Shear modulus, density and elastic constant C13 in a set of crystals that contain lead

The table below lists the shear modulus, density and elastic constant C13 of 19 crystals that contain lead, as calculated with PET-MAD-S 1.6 in UPET.

| crystal | structure | shear modulus (GPa) | density (g/cm³) | C13 (GPa) |
|---|---|---|---|---|
| Si5PbN8 | I-4 | 117.4 | 5.11 | 189.0 |
| GePbB12 | P4/mmm | 53.3 | 4.76 | 39.3 |
| Be2PbP2 | P-3m1 | 38.2 | 5.58 | 38.2 |
| Ge5Pb | I-4m2 | 28.6 | 6.07 | 39.5 |
| GePb3C2 | P3m1 | 27.1 | 8.65 | 39.5 |
| Cd2PbSe2S | P-3m1 | 26.1 | 7.18 | 46.7 |
| ZnCdSnPbAs4 | I-4 | 25.1 | 6.07 | 43.9 |
| ZrPdPb2 | P4/nmm | 24.3 | 11.28 | 55.9 |
| SnPb5TeSe5 | P3m1 | 22.1 | 7.69 | 37.4 |
| SnPb6Te7 | R-3m | 20.3 | 7.69 | 31.7 |
| HgSnPb2Te4 | P4/mmm | 17.4 | 7.82 | 18.1 |
| ZnPb2TeSe2 | I4/mmm | 16.3 | 7.65 | 21.9 |
| SnPbSeS | P3m1 | 15.8 | 6.36 | 14.4 |
| Cd2PbP2 | P-4m2 | 14.0 | 7.04 | 42.2 |
| Ge5Pb3 | R3m | 12.4 | 7.08 | 29.3 |
| HgPbF3 | R3c | 9.9 | 8.87 | 30.8 |
| SiPbP2 | P3m1 | 9.2 | 4.45 | 2.0 |
| Li2HgPbTe4 | I-42m | 8.4 | 5.75 | 21.7 |
| Li2PbSbP | P4mm | 7.7 | 5.30 | 26.9 |

The highest elastic constant C13 is found for Si5PbN8 and the lowest for SiPbP2. On the whole, the crystals with the higher shear modulus are also those with the higher elastic constant C13.

Not every pair follows this pattern. For GePbB12 the shear modulus is 53.3 GPa and for ZrPdPb2 it is 24.3 GPa, so GePbB12 has the higher shear modulus, yet the elastic constant C13 of GePbB12, 39.3 GPa, is lower than the 55.9 GPa of ZrPdPb2. Comparing SnPb5TeSe5 with Cd2PbP2 yields one more exception: the shear modulus is higher for SnPb5TeSe5 (22.1 GPa) than for Cd2PbP2 (14.0 GPa), but the elastic constant C13 of SnPb5TeSe5 (37.4 GPa) is lower than that of Cd2PbP2 (42.2 GPa).

Calculations such as these say nothing about whether each crystal can be made, and some of the crystals exist only on paper.